## Overview of films with (110) faces with calculated electron affinity, ionisation energy and band gap

Below are 13 films with (110) faces, each with its electron affinity, ionisation energy and band gap as calculated with r2SCAN+rVV10 in VASP 6.6.1. Before these calculations, we relax all crystal structures with PBE.

| crystal | crystal structure | film | electron affinity (eV) | ionisation energy (eV) | band gap (eV) |
|---|---|---|---|---|---|
| BaTe(110) | rock salt | 12.5 Å | 2.5 | 4.032 | 1.51 |
| SiO2(110) | C222_1 | 4.4 Å | 2.6 | 8.736 | 6.16 |
| In2Se3(110) | Imm2 | 11.6 Å | 4.7 | 6.308 | 1.57 |
| RbKAu2(110) | Heusler | 5.8 Å | 2.3 | 3.660 | 1.38 |
| AlAs(110) | zinc blende | 16.2 Å | 4.3 | 5.635 | 1.32 |
| GeSn(110) | zinc blende | 4.4 Å, H-capped | 3.4 | 5.100 | 1.69 |
| YScN2(110) | P4/mmm | 7.1 Å | 2.8 | 3.358 | 0.54 |
| AlHO2(110) | Pnma | 6.9 Å | 2.5 | 6.240 | 3.73 |
| HfO2(110) | I4_1/amd | 7.1 Å | 2.4 | 6.244 | 3.84 |
| InN(110) | zinc blende | 14.3 Å | 5.0 | 5.393 | 0.40 |
| NbN(110) | I4_1md | 7.2 Å | 2.7 | 2.867 | 0.20 |
| Ge2N2O(110) | Imm2 | 11.8 Å | 5.1 | 7.130 | 2.06 |
| Sn(110) | diamond | 9.4 Å, H-capped | 4.1 | 4.721 | 0.62 |

Crystals with a higher ionisation energy mostly have a larger band gap as well. The tendency does not hold between InN(110) and RbKAu2(110): the ionisation energy is 5.393 eV for InN(110) and 3.660 eV for RbKAu2(110), but the band gap is 0.40 eV for InN(110) and 1.38 eV for RbKAu2(110), so InN(110) has the smaller band gap. The highest ionisation energy belongs to SiO2(110) (8.736 eV), the lowest to NbN(110) (2.867 eV).